The table lists change in volume per atom, density of states near the Fermi level and distance to the site's neighbours for 9 bismuth-doped crystals, all calculated at the r2SCAN+rVV10 level with the unnamed plane-wave code.

```
crystal   crystal structure                      defect  change in volume (%)  DOS within 0.4 eV of the Fermi level (states/eV per atom)  mean distance to neighbours (Å)
Hf3WSe8                Pmm2  Bi-doped, cell of 24 atoms                   0.5                                                      0.451                           3.1656
NbMoS4                   Cm  Bi-doped, cell of 36 atoms                   1.6                                                      0.376                           2.9979
Ti                   P6/mmm  Bi-doped, cell of 36 atoms                   1.5                                                      1.058                           2.9299
NiSi2              fluorite  Bi-doped, cell of 48 atoms                   5.7                                                      0.320                           2.7259
PdSe2                  Pa-3  Bi-doped, cell of 24 atoms                   1.7                                                      0.519                           2.7040
ReMo3S8                Pmm2  Bi-doped, cell of 24 atoms                   4.9                                                      0.363                           2.6151
MnCo2Sn             Heusler  Bi-doped, cell of 32 atoms                   0.9                                                      0.479                           2.5977
HfNi2Si2             I4/mmm  Bi-doped, cell of 25 atoms                   4.7                                                      0.461                           2.5203
VO2                    Pnma  Bi-doped, cell of 24 atoms                  12.0                                                      0.336                           2.3274
```

Broadly, where the density of states near the Fermi level is higher, the change in volume per atom is smaller. Not every pair fits. Bi-doped PdSe2 has 0.519 states/eV per atom for the density of states near the Fermi level and Bi-doped Hf3WSe8 has 0.451 states/eV per atom, but the change in volume per atom of Bi-doped PdSe2 (1.7 %) is larger than that of Bi-doped Hf3WSe8 (0.5 %). Here too the tendency breaks down. With 0.461 states/eV per atom, Bi-doped HfNi2Si2 has a higher density of states near the Fermi level than Bi-doped NbMoS4 (0.376 states/eV per atom). Its change in volume per atom of 4.7 % is nonetheless larger than the 1.6 % found for Bi-doped NbMoS4. At 1.058 states/eV per atom, the density of states near the Fermi level of Bi-doped Ti is the highest in the set, while Bi-doped NiSi2 sits at the bottom with 0.320 states/eV per atom.